This entry collects 7 cadmium-doped crystals. For each one I list the distance to the site's neighbours, change in volume per atom and substitution energy, calculated in UPET at the PET-OMat-S level.

| crystal | crystal structure | defect | mean distance to neighbours (Å) | change in volume (%) | substitution energy (eV) |
|---|---|---|---|---|---|
| TiAu | P4/nmm | Cd-doped, cell of 32 atoms | 3.03 | 0.51 | 0.806 |
| TiTaNbAl9 | Fmm2 | Cd-doped, cell of 36 atoms | 2.88 | 1.20 | 1.217 |
| Ti6Al16Pt7 | Fm-3m | Cd-doped, cell of 29 atoms | 2.86 | 1.71 | 1.844 |
| TiAlRu2 | Heusler | Cd-doped, cell of 32 atoms | 2.73 | 1.40 | 3.027 |
| AlIn2As3 | Imm2 | Cd-doped, cell of 30 atoms | 2.65 | 1.40 | 1.057 |
| Co | fcc | Cd-doped, cell of 27 atoms | 2.60 | 3.08 | 1.348 |
| Sc3GaO6 | R-3 | Cd-doped, cell of 40 atoms | 2.28 | 2.71 | 7.281 |

- The change in volume per atom of Cd-doped Co, 3.08 %, is the largest change in volume per atom here, while that of Cd-doped TiAu, 0.51 %, is the smallest change in volume per atom.
- As a rough rule, a larger change in volume per atom comes with a smaller distance to the site's neighbours in these crystals.
- Cd-doped Ti6Al16Pt7 and Cd-doped AlIn2As3 do not fit the trend: change in volume per atom 1.71 % against 1.40 %, yet distance to the site's neighbours 2.86 Å against 2.65 Å, so the distance to the site's neighbours of Cd-doped Ti6Al16Pt7 is larger.
- The 4 crystals that contain titanium have a mean change in volume per atom of 1.21 %, the others one of 2.40 %.

The defects here are neutral. Their energies refer to exchanging atoms with the pure elements.